For 7 crystals of space group I-42m that contain oxygen, the shear modulus, elastic constant C33, Debye temperature and density were calculated with PET-OMat-S using UPET 0.3.1, and the results are collected in the table below.

\begin{tabular}{lrrrr}
\hline
crystal & shear modulus (GPa) & C33 (GPa) & elastic Debye temperature (K) & density (g/cm³) \\
\hline
Na3BiO4 & 15.91 & 53 & 255.2 & 3.995 \\
AlCd2AgO4 & 23.00 & 104 & 270.2 & 5.885 \\
Li3NbO4 & 33.72 & 88 & 477.7 & 3.118 \\
Li3VO4 & 38.71 & 100 & 577.5 & 2.570 \\
Li3PO4 & 43.08 & 101 & 648.5 & 2.433 \\
Mg3BeO4 & 70.75 & 172 & 752.5 & 2.813 \\
Be3CoO4 & 97.35 & 249 & 830.5 & 3.819 \\
\hline
\end{tabular}

The ranking by Debye temperature and the ranking by shear modulus are identical throughout. The highest Debye temperature in the table belongs to Be3CoO4, at 830.5 K, and the lowest to Na3BiO4, at 255.2 K.